We ran PBE+D3(BJ) calculations in GPAW for 8 sheets that contain tellurium and report their mean nearest-neighbour distance and effective hole mass in the following table.

```
crystal,form,mean nearest-neighbour distance (Å),hole mass (mₑ)
InBi2SbTe6,2 layers,3.02,0.31
GaIn3Te4,2 layers,2.73,1.26
In6TeSe4S,single layer,2.68,0.30
WTeSe,single layer,2.60,0.46
InSbTe2Se,single layer,2.92,0.35
VReTeS3,single layer,2.41,2.29
MoTeSe,2 layers,2.60,0.76
Mo2TeS3,2 layers,2.45,1.95
```

In most cases, the crystal with the larger effective hole mass has the smaller mean nearest-neighbour distance. An example that does not fit is GaIn3Te4, whose effective hole mass (1.26 mₑ) is larger than that of WTeSe (0.46 mₑ), although its mean nearest-neighbour distance (2.73 Å) is larger than that of WTeSe (2.60 Å). The mean effective hole mass is 0.47 mₑ among the 4 crystals that contain selenium and 1.45 mₑ among all others.